### Crystals that contain silicon: band gaps

This table collects 9 crystals that contain silicon together with their band gaps. The values come from calculations with revPBE, run in Quantum ESPRESSO. Before these calculations, the crystal structures had been relaxed with a different method, r2SCAN. The mean atomic mass is worked out from the formula, not from the calculations.

```json
[
  {"crystal": "SiO2", "structure": "P4_12_12", "mean atomic mass (u)": 20, "band gap (eV)": 6.0},
  {"crystal": "ZrSiO4", "structure": "F-43m", "mean atomic mass (u)": 31, "band gap (eV)": 5.1},
  {"crystal": "SnSiO4", "structure": "P2_1/c", "mean atomic mass (u)": 35, "band gap (eV)": 2.3},
  {"crystal": "HfSi2GeO8", "structure": "P1", "mean atomic mass (u)": 36, "band gap (eV)": 4.1},
  {"crystal": "HfSi2GeO8", "structure": "P2", "mean atomic mass (u)": 36, "band gap (eV)": 3.9},
  {"crystal": "Hf3Si3N8", "structure": "P31c", "mean atomic mass (u)": 52, "band gap (eV)": 2.5},
  {"crystal": "HfTiTa2Si8", "structure": "Cm", "mean atomic mass (u)": 68, "band gap (eV)": 0.0},
  {"crystal": "Hf2V2Si3Ge", "structure": "Pm", "mean atomic mass (u)": 77, "band gap (eV)": 0.0},
  {"crystal": "HfTaSi4", "structure": "C2/m", "mean atomic mass (u)": 79, "band gap (eV)": 0.0}
]
```

- The mean atomic mass and the band gap tend to move in opposite directions: where the mean atomic mass is higher, the band gap is mostly smaller.
- The trend is not followed by HfSi2GeO8 (P1) and SnSiO4. The mean atomic mass of HfSi2GeO8 (P1) is higher (36 u, against 35 u for SnSiO4), while the band gap of HfSi2GeO8 (P1), at 4.1 eV, is larger than the 2.3 eV of SnSiO4.
- On average, the band gap is 4.3 eV for the 5 crystals that contain oxygen and 0.6 eV for the remaining ones.